## Reading a table of crystals of space group R32: formation energy, density and volume per atom

The formation energy, density and volume per atom of 15 crystals of space group R32 appear in the table that follows. They come from calculations with r2SCAN, carried out in the unnamed plane-wave code.

```
crystal    formation energy (eV/atom)  density (g/cm³)  volume per atom (Å³)
AlGaO3                        -2.6791              5.3                  9.07
MgZrAl2O6                     -3.2434              4.7                  9.40
LaAl2AsO6                     -2.6891              5.8                 10.43
Ta3CN2                        -1.0154             14.7                 10.98
GaInO3                        -1.9046              6.9                 11.15
NaLiTa2O6                     -2.8910              7.2                 11.26
Ba6Pt5O15                     -1.7525              8.3                 15.67
W5Mo3                          0.1011             15.6                 16.05
Ta3Al2W3                      -0.1380             14.6                 16.30
Ti3Ta3Al2                     -0.1946              9.1                 16.94
GaInS3                        -0.6902              4.6                 20.21
Sr3MgSi8                      -0.2619              3.2                 22.35
GaInSe3                       -0.5501              5.9                 23.68
In4Se3S3                      -0.6936              5.5                 24.04
GaInTe3                       -0.2407              6.2                 30.35
```

Of all the crystals listed, W5Mo3 has the highest formation energy (0.1011 eV/atom) and MgZrAl2O6 the lowest (-3.2434 eV/atom). As a general tendency, where the formation energy is higher, the volume per atom is larger too. This does not hold for every pair. Although the formation energy of W5Mo3 (0.1011 eV/atom) is higher than that of In4Se3S3 (-0.6936 eV/atom), the volume per atom of W5Mo3 is smaller: 16.05 Å³ against 24.04 Å³. If we group together the 6 crystals that contain oxygen, their formation energies average -2.5266 eV/atom. The other crystals average -0.4093 eV/atom.